Films with (100) faces compared by ionisation energy and band gap

This table covers 16 films with (100) faces and gives ionisation energy and band gap for each. The values come from PBEsol calculations run in Quantum ESPRESSO. All crystal structures had been relaxed with PBE before these calculations.

| crystal | crystal structure | film | ionisation energy (eV) | band gap (eV) |
|---|---|---|---|---|
| CaSc2CO2(100) | I4/mmm | 3.9 Å | 2.40 | 0.575 |
| BaCdSbF(100) | P4/nmm | 9.3 Å | 3.27 | 0.810 |
| In3SbP2(100) | Imm2 | 8.7 Å | 5.00 | 1.001 |
| SnO2(100) | rutile | 14.5 Å | 7.97 | 1.132 |
| Ge3Sn(100) | Pmn2_1 | 8.4 Å, H-capped | 4.71 | 1.144 |
| HfNF(100) | Pmn2_1 | 6.6 Å | 4.93 | 2.165 |
| TiO2(100) | rutile | 13.9 Å | 7.60 | 2.177 |
| LaNbSi2O8(100) | I-4m2 | 10.4 Å | 6.95 | 2.380 |
| LiNO2(100) | Imm2 | 9.9 Å | 6.37 | 2.551 |
| ZrTiO4(100) | I-4m2 | 7.8 Å | 6.85 | 2.928 |
| ZrHfTi2O8(100) | I-4m2 | 10.2 Å | 7.08 | 2.978 |
| Si3Se2O4(100) | – | 8 Å, Se at the surface | 5.79 | 3.406 |
| ZrO2(100) | P4_2/mnm | 12.3 Å | 7.54 | 3.625 |
| ZrHfO4(100) | I-4m2 | 8.0 Å | 6.77 | 3.910 |
| SiO2(100) | rutile | 8.5 Å | 8.63 | 4.539 |
| CO2(100) | P4_12_12 | 4.1 Å | 8.07 | 4.706 |

The largest band gap belongs to CO2(100) (4.706 eV), and the smallest band gap to CaSc2CO2(100) (0.575 eV). Ionisation energy and band gap go together, as a rule. A higher ionisation energy mostly comes with a larger band gap. Compare SnO2(100) with Si3Se2O4(100). The ionisation energy is 7.97 eV for SnO2(100) and 5.79 eV for Si3Se2O4(100). The band gap is 1.132 eV and 3.406 eV. So SnO2(100) has the higher ionisation energy and yet the smaller band gap. SnO2(100) and CO2(100) match in ionisation energy (7.97 eV, 8.07 eV) but not in band gap (1.132 eV, 4.706 eV). The crystals that contain oxygen, 12 of them, have a mean band gap of 2.909 eV. For those that do not, it is 1.280 eV.